## Values of degree of spin polarisation near the Fermi level and maximum atomic spin moment for crystals that contain manganese

For 9 crystals that contain manganese, the table gives the degree of spin polarisation near the Fermi level and maximum atomic spin moment as calculated with PBE in GPAW 26.7.0. The geometries come from an earlier relaxation with LDA.

| crystal | structure | degree of spin polarisation (%) | max. spin moment of an atom (μB) |
|---|---|---|---|
| TiMn2AuO4 | Pmmm | 67 | 4.18 |
| Mn2FeAuO4 | Pmmm | 45 | 4.10 |
| MnGaPt | P6_3/mmc | 31 | 3.15 |
| Mn2Co4GeSb | R-3m | 36 | 3.10 |
| MnGa | P4/mmm | 27 | 2.29 |
| MnFeCo6 | P4/mmm | 39 | 2.18 |
| Mn2Al2SnPb | P4mm | 57 | 1.75 |
| MnPd3B2C2 | P-6m2 | 7 | 1.70 |
| Ta2MnFe | P4/mmm | 56 | 0.92 |

Of the crystals listed, TiMn2AuO4 has the highest degree of spin polarisation near the Fermi level, at 67 %, and MnPd3B2C2 the lowest degree of spin polarisation near the Fermi level, at 7 %. In this table, the maximum atomic spin moment and the degree of spin polarisation near the Fermi level show no clear connection.